The table below lists the Poisson's ratio and density of 12 crystals that contain bismuth, as calculated with PET-MAD-S 1.6 in UPET 0.3.1. The mean atomic mass is taken from the chemical formula and does not depend on the calculations. These calculations leave open whether all the crystals can be made, since some of them have so far existed only on paper.

| crystal | Poisson's ratio | mean atomic mass (u) | density (g/cm³) |
|---|---|---|---|
| Ag9AuBi2 (Cmmm) | 0.406 | 132 | 11.300 |
| V6BiSb3 (R3m) | 0.343 | 88 | 8.099 |
| CdBi2 (I4_122) | 0.322 | 177 | 8.340 |
| AlInBi2 (Pmmm) | 0.317 | 140 | 8.342 |
| CdSnBiSb (I2_12_12_1) | 0.311 | 140 | 6.397 |
| In2BiSbTe4 (C2/m) | 0.287 | 134 | 6.701 |
| SnBi2Se4 (Cmme) | 0.284 | 122 | 6.908 |
| Nb12Bi3Sb (Fm-3) | 0.268 | 116 | 10.177 |
| Na6BiSb (P-6m2) | 0.266 | 59 | 3.256 |
| GaBBi2 (P3m1) | 0.244 | 125 | 7.891 |
| CsZnBi (P4/nmm) | 0.241 | 136 | 6.288 |
| NaLiVBiO6 (R3) | 0.229 | 39 | 5.408 |

Among all entries, Ag9AuBi2 shows the highest Poisson's ratio and NaLiVBiO6 the lowest Poisson's ratio, with values of 0.406 and 0.229 respectively. The two properties tend to move together: where the Poisson's ratio is higher, the density is usually higher too. The comparison between V6BiSb3 and Nb12Bi3Sb departs from this pattern, since V6BiSb3 has the higher Poisson's ratio, 0.343 against 0.268, while its density is lower, 8.099 g/cm³ against 10.177 g/cm³.